Below are change in volume per atom, distance to the site's neighbours and substitution energy for 12 palladium-doped crystals. All numbers come from our own MACE-MPA-0 calculations in MACE.

```
crystal    crystal structure                      defect  change in volume (%)  mean distance to neighbours (Å)  substitution energy (eV)
ZnSnP2                 I-42d  Pd-doped, cell of 32 atoms                  -1.9                            2.364                       1.1
HgS              zinc blende  Pd-doped, cell of 32 atoms                  -1.8                            2.397                       0.8
SnS2                   Fd-3m  Pd-doped, cell of 24 atoms                  -1.5                            2.430                       0.9
In2Au           antifluorite  Pd-doped, cell of 24 atoms                  -1.4                            2.816                      -0.5
Nb                       bcc  Pd-doped, cell of 32 atoms                  -0.8                            2.874                      -0.9
LiNbO3                   R3c  Pd-doped, cell of 40 atoms                  -0.6                            2.029                       9.8
Cu2ZnSnS4              I-42m  Pd-doped, cell of 32 atoms                  -0.1                            2.402                       1.5
FeNi3             Cu3Au type  Pd-doped, cell of 32 atoms                   1.2                            2.565                       0.6
Co                       hcp  Pd-doped, cell of 36 atoms                   1.4                            2.550                       0.4
ZnO              zinc blende  Pd-doped, cell of 32 atoms                   1.6                            2.201                       4.1
Ni                       fcc  Pd-doped, cell of 27 atoms                   1.7                            2.542                       0.3
Si3N4                 P6_3/m  Pd-doped, cell of 42 atoms                   1.9                            1.965                       8.4
```

The table shows the distance to the site's neighbours mostly running against the substitution energy: higher substitution energy, smaller distance to the site's neighbours. Not every pair follows the pattern. For Pd-doped FeNi3 and Pd-doped Ni, the substitution energies are 0.6 eV and 0.3 eV, so Pd-doped FeNi3 has the higher substitution energy, yet the distances to the site's neighbours are 2.565 Å and 2.542 Å, and the distance to the site's neighbours of Pd-doped FeNi3 is the larger one.